Calculations with PBE, run in SIESTA, provide the maximum atomic spin moment and density of states near the Fermi level of the 6 crystals of space group Cmmm below. A separate method, PBEsol, supplies the relaxed crystal structures used here. The formula of each crystal fixes its mean atomic mass, so this column is not a calculated result.

```
crystal	mean atomic mass (u)	max. spin moment of an atom (μB)	DOS within 0.2 eV of the Fermi level (states/eV per atom)
Fe2CoAg	70	2.755	0.54
Fe2CoRh	68	2.942	0.87
FeCoNi2	58	2.645	0.76
TiTaO4	49	0.365	0.54
VMnO4	28	2.651	0.43
MgCuF4	27	0.727	0.51
```

As a rule, the mean atomic mass is higher where the maximum atomic spin moment is larger, with some exceptions. Compared with Fe2CoAg, Fe2CoRh has a larger maximum atomic spin moment (2.942 μB against 2.755 μB) and still a mean atomic mass that is lower (68 u against 70 u).

The maximum atomic spin moment ranges from 0.365 μB for TiTaO4 to 2.942 μB for Fe2CoRh. FeCoNi2 and VMnO4 have nearly the same maximum atomic spin moment (2.645 μB and 2.651 μB) but clearly different mean atomic masses (58 u and 28 u). Averaged over the 3 crystals that contain iron, the maximum atomic spin moment is 2.781 μB. The remaining crystals average 1.248 μB.